Computed values of effective hole mass and minimum direct gap for crystals of space group R-3

Listed in the table are the effective hole mass and minimum direct gap of 8 crystals of space group R-3, computed with mBJ using the VASP code. Before these calculations, the structures had been relaxed with another method, PBE. Do not mistake the mean atomic mass for a computed property, because it comes straight from the formula of each crystal.

```
crystal     hole mass (mₑ)  minimum direct gap (eV)  mean atomic mass (u)
TiZnO3               1.761                      4.0                    32
Al2O3                2.474                      7.5                    20
Li2TaNbO6            2.314                      3.8                    38
Li16Sb2N8O           1.072                      3.7                    18
Tl6SeO6              1.319                      2.2                   108
Tl6TeO6              1.064                      2.3                   112
La2SnPbO6            2.132                      3.8                    70
TaNbH2O6             0.965                      3.5                    37
```

Crystals with a larger minimum direct gap tend to have a larger effective hole mass as well, although the trend is not strict. Not every pair follows this pattern. Compare TaNbH2O6 and Tl6SeO6: TaNbH2O6 has the larger minimum direct gap, 3.5 eV to 2.2 eV, and still its effective hole mass, 0.965 mₑ, is smaller than the 1.319 mₑ of Tl6SeO6. The minimum direct gap ranges from 2.2 eV for Tl6SeO6 up to 7.5 eV for Al2O3.